# Data brief: defect formation energy, density of states near the Fermi level and outward shift of the neighbours of point defects in crystals that contain nitrogen

Using PBEsol in VASP, the defect formation energy, density of states near the Fermi level and outward shift of the neighbours were calculated for 15 point defects in crystals that contain nitrogen, and the results are tabulated below.

```json
[
  {"crystal": "TaVN", "crystal structure": "P4/nmm", "defect": "V-on-Ta antisite, cell of 24 atoms", "defect formation energy (eV)": 0.37, "DOS within 0.4 eV of the Fermi level (states/eV per atom)": 0.5, "mean outward shift of neighbours (Å)": -0.03},
  {"crystal": "W2MoN3", "crystal structure": "R32", "defect": "W vacancy, cell of 23 atoms", "defect formation energy (eV)": -1.72, "DOS within 0.4 eV of the Fermi level (states/eV per atom)": 0.4, "mean outward shift of neighbours (Å)": 0.06},
  {"crystal": "ZrTi3N4", "crystal structure": "Pm-3m", "defect": "Ti vacancy, cell of 31 atoms", "defect formation energy (eV)": 3.58, "DOS within 0.4 eV of the Fermi level (states/eV per atom)": 0.4, "mean outward shift of neighbours (Å)": 0.08},
  {"crystal": "HfNb3N4", "crystal structure": "P-6m2", "defect": "N vacancy (next to 6 Nb), cell of 31 atoms", "defect formation energy (eV)": 3.32, "DOS within 0.4 eV of the Fermi level (states/eV per atom)": 0.4, "mean outward shift of neighbours (Å)": 0.00},
  {"crystal": "ZrHf2TiN4", "crystal structure": "R3m", "defect": "Ti-on-Hf antisite (site 2 of 2), cell of 32 atoms", "defect formation energy (eV)": 0.21, "DOS within 0.4 eV of the Fermi level (states/eV per atom)": 0.3, "mean outward shift of neighbours (Å)": -0.02},
  {"crystal": "Nb3CN2", "crystal structure": "P-6m2", "defect": "Nb vacancy (next to 3 C and 3 N), cell of 23 atoms", "defect formation energy (eV)": 4.49, "DOS within 0.4 eV of the Fermi level (states/eV per atom)": 0.3, "mean outward shift of neighbours (Å)": 0.11},
  {"crystal": "Nb4CN3", "crystal structure": "P-3m1", "defect": "N vacancy (site 2 of 2), cell of 31 atoms", "defect formation energy (eV)": 2.92, "DOS within 0.4 eV of the Fermi level (states/eV per atom)": 0.3, "mean outward shift of neighbours (Å)": 0.00},
  {"crystal": "TaNb2CN2", "crystal structure": "P3m1", "defect": "Ta vacancy, cell of 23 atoms", "defect formation energy (eV)": 4.47, "DOS within 0.4 eV of the Fermi level (states/eV per atom)": 0.3, "mean outward shift of neighbours (Å)": 0.11},
  {"crystal": "Ti2CN", "crystal structure": "P4/mmm", "defect": "N vacancy, cell of 31 atoms", "defect formation energy (eV)": 2.99, "DOS within 0.4 eV of the Fermi level (states/eV per atom)": 0.3, "mean outward shift of neighbours (Å)": 0.10},
  {"crystal": "ZrN", "crystal structure": "NiAs type", "defect": "Zr vacancy, +1.5% biaxial strain in the (0001) plane, cell of 35 atoms", "defect formation energy (eV)": 4.77, "DOS within 0.4 eV of the Fermi level (states/eV per atom)": 0.3, "mean outward shift of neighbours (Å)": 0.12},
  {"crystal": "HfTaCN", "crystal structure": "R3m", "defect": "Hf-on-Ta antisite, cell of 28 atoms", "defect formation energy (eV)": -1.19, "DOS within 0.4 eV of the Fermi level (states/eV per atom)": 0.3, "mean outward shift of neighbours (Å)": 0.02},
  {"crystal": "ZrHf5N6", "crystal structure": "C2/m", "defect": "Hf vacancy (site 2 of 3), cell of 35 atoms", "defect formation energy (eV)": 2.59, "DOS within 0.4 eV of the Fermi level (states/eV per atom)": 0.3, "mean outward shift of neighbours (Å)": 0.08},
  {"crystal": "Nb3MoN4", "crystal structure": "Pmm2", "defect": "Nb vacancy (site 3 of 3), cell of 31 atoms", "defect formation energy (eV)": 2.51, "DOS within 0.4 eV of the Fermi level (states/eV per atom)": 0.3, "mean outward shift of neighbours (Å)": 0.08},
  {"crystal": "Sc2InBiN4", "crystal structure": "P4/mmm", "defect": "N vacancy (next to 2 In and 4 Sc), cell of 31 atoms", "defect formation energy (eV)": 2.49, "DOS within 0.4 eV of the Fermi level (states/eV per atom)": 0.2, "mean outward shift of neighbours (Å)": 0.05},
  {"crystal": "ZrHf3C2N2", "crystal structure": "I4/mmm", "defect": "Zr vacancy, cell of 31 atoms", "defect formation energy (eV)": 5.17, "DOS within 0.4 eV of the Fermi level (states/eV per atom)": 0.2, "mean outward shift of neighbours (Å)": 0.08}
]
```

The outward shift of the neighbours and the defect formation energy broadly move together: crystals with a larger outward shift of the neighbours generally have a higher defect formation energy. Compare the Nb vacancy in Nb3MoN4 with the N vacancy in HfNb3N4: the outward shift of the neighbours is 0.08 Å against 0.00 Å, so larger for the Nb vacancy in Nb3MoN4, while the defect formation energy of the Nb vacancy in Nb3MoN4 is lower, 2.51 eV against 3.32 eV. All defects are neutral. Their energies refer to atoms exchanged with the pure elements.